Listed below are 6 crystals that contain oxygen. Their density and volume per atom were calculated in VASP 6.6.1 with PBE+rVV10. The mean atomic mass is not calculated but taken from the formula.

| crystal | mean atomic mass (u) | density (g/cm³) | volume per atom (Å³) |
|---|---|---|---|
| HfO2 (rutile) | 70 | 9.3 | 12.6 |
| CdO (rock salt) | 64 | 7.9 | 13.4 |
| BiClO (P4/nmm) | 87 | 7.6 | 18.9 |
| BaTiO3 (P4mm) | 47 | 5.9 | 13.2 |
| MgO2 (Pa-3) | 19 | 3.2 | 9.6 |
| BPO4 (I-4) | 18 | 2.7 | 10.7 |

On the whole, the higher the density, the higher the mean atomic mass. Against the trend, HfO2 has a higher density than BiClO, 9.3 g/cm³ against 7.6 g/cm³, while its mean atomic mass of 70 u is lower than the 87 u of BiClO. More room per atom (18.9 Å³ for BiClO, 12.6 Å³ for HfO2) makes BiClO the less dense crystal, even with heavier atoms. HfO2 tops the table in density with 9.3 g/cm³, and BPO4 comes last with 2.7 g/cm³.